### Exercise: electron affinity and minimum direct gap across films with (10-10) faces

The table below lists the calculated electron affinity and minimum direct gap of 13 films with (10-10) faces, obtained with HSE06@PBE in GPAW 26.7.0. Structural relaxation was not part of these runs: it had been done before with PBEsol.

```
crystal,crystal structure,film,electron affinity (eV),minimum direct gap (eV)
K2GeF6(10-10),P-3m1,9.7 Å,0.919,8.333
Li2HfF6(10-10),P-31m,4.3 Å,1.027,9.510
LuF3(10-10),P-3m1,6.7 Å,1.743,9.678
MgO(10-10),P6_3/mmc,18.1 Å,1.831,4.696
AlN(10-10),wurtzite,5.4 Å,2.799,3.904
Al5GaN6(10-10),P31m,4.7 Å,3.119,3.161
CdS(10-10),wurtzite,3.6 Å,3.439,2.919
GaP(10-10),wurtzite,10.0 Å,3.524,2.231
CdTe(10-10),wurtzite,11.9 Å,3.715,1.952
Zn2CdSe3(10-10),P6_3mc,10.6 Å,3.898,2.246
Ga3Sb2As(10-10),–,"11 Å, As at the surface",3.921,1.105
Ga5InAs6(10-10),P31m,6.1 Å,4.220,2.038
ZnO(10-10),wurtzite,11.2 Å,4.784,2.555
```

At the top of the range stands ZnO(10-10), with an electron affinity of 4.784 eV. At the bottom stands K2GeF6(10-10), with 0.919 eV. Next, set minimum direct gap against electron affinity. On the whole, the crystals with a larger minimum direct gap are those with a smaller electron affinity. Against the tendency, ZnO(10-10) combines a larger minimum direct gap than CdTe(10-10) (2.555 eV against 1.952 eV) with an electron affinity that is larger (4.784 eV against 3.715 eV).